### Results for crystals that contain nitrogen: elastic constant C44 and lattice thermal conductivity at 300 K

For 10 crystals that contain nitrogen, the elastic constant C44 and lattice thermal conductivity at 300 K were calculated with PET-OMat-S. The calculations were performed with UPET, and the results are collected in the table.

```
crystal           C44 (GPa)  lattice thermal conductivity at 300 K (W/(m K))
InAlN2 (R-3m)           104                                                9
Ga2InN3 (I-4m2)         114                                               76
Si3N4 (I-43d)           215                                              176
Li4NCl (R-3m)            25                                                2
Ga2InN3 (P3m1)           72                                               67
Al2InP2N (I-4m2)         52                                               13
Al2GaN3 (I4/mmm)        242                                               21
Y2ScInN4 (R-3m)          83                                                7
SrCN2 (R-3m)              0                                                7
GaAlN2 (R-3m)           127                                               13
```

Where the lattice thermal conductivity at 300 K is higher, the elastic constant C44 is mostly higher too. Counter to this tendency, the elastic constant C44 of Ga2InN3 (P3m1) (72 GPa) is lower than that of GaAlN2 (127 GPa), even though the lattice thermal conductivity at 300 K of Ga2InN3 (P3m1) is higher (67 W/(m K) vs 13 W/(m K)). The lattice thermal conductivity at 300 K ranges from 2 W/(m K) for Li4NCl to 176 W/(m K) for Si3N4.